Sheets that contain selenium: interlayer binding energy, mean nearest-neighbour distance and layer spacing

For 8 sheets that contain selenium, the table gives the interlayer binding energy, mean nearest-neighbour distance and layer spacing as calculated with PET-OMat-S+D3(BJ) in UPET.

```
crystal                            form  binding energy of the two layers (J/m²)  mean nearest-neighbour distance (Å)  layer spacing (Å)
PtSeS           turned 180°, Se over Se                                   0.5323                               2.4425               5.14
WSeS                 parallel, S over W                                   0.5311                               2.4533               6.27
Sc2CdSe4  parallel, Se over a deeper Se                                   0.3017                               2.5543              13.06
WTeSe           turned 180°, Te over Se                                   0.3923                               2.6057               7.22
InSe      turned 180°, Se over a hollow                                   0.3051                               2.6651               8.23
Bi2Se2S         turned 180°, Se over Bi                                   0.3175                               2.8744               9.55
Bi2Se3          turned 180°, Se over Bi                                   0.3336                               2.9018               9.62
Bi2TeSe2           parallel, Se over Bi                                   0.3234                               2.9429               9.99
```

Of all entries, PtSeS has the highest interlayer binding energy (0.5323 J/m²) and Sc2CdSe4 the lowest interlayer binding energy (0.3017 J/m²). In most cases, a crystal with a larger layer spacing has a lower interlayer binding energy. Compare Bi2Se3 and InSe: the layer spacing of Bi2Se3 is larger (9.62 Å against 8.23 Å), but its interlayer binding energy is higher (0.3336 J/m² against 0.3051 J/m²). Crystals that contain sulfur (3 in the table) average 0.4603 J/m² in interlayer binding energy, the rest 0.3312 J/m².